This table covers 11 crystals of space group P6/mmm. The columns give density, Fermi velocity and volume per atom, calculated with r2SCAN using VASP.

| crystal | density (g/cm³) | mean Fermi velocity (×10⁵ m/s) | volume per atom (Å³) |
|---|---|---|---|
| SiSb | 5.50 | 14.055 | 22.6 |
| AlP2 | 3.20 | 12.665 | 15.4 |
| GaSb | 6.61 | 11.930 | 24.1 |
| In2Bi | 8.37 | 10.367 | 29.0 |
| Hg | 12.14 | 10.336 | 27.4 |
| YP2 | 4.48 | 10.297 | 18.7 |
| SrAu2 | 10.46 | 8.483 | 25.5 |
| Ag2P | 7.79 | 7.839 | 17.5 |
| BaAu2 | 10.41 | 7.435 | 28.2 |
| ScGa2 | 5.83 | 6.175 | 17.5 |
| MoP2 | 6.31 | 5.945 | 13.8 |

Of all entries, In2Bi has the largest volume per atom (29.0 Å³). MoP2 has the smallest (13.8 Å³). Sorting by the density roughly sorts the crystals by the volume per atom as well, in the same direction.

The tendency does not hold for MoP2 and YP2. MoP2 has a higher density (6.31 g/cm³ vs. 4.48 g/cm³). Its volume per atom is nonetheless smaller (13.8 Å³ vs. 18.7 Å³). We obtain density from two quantities. One is the mean atomic mass in u. The other is the volume per atom in Å³. Their ratio, times 1.6605, gives the density in g/cm³. The mean volume per atom is 16.4 Å³ among the 4 crystals that contain phosphorus. It is 24.9 Å³ among the others.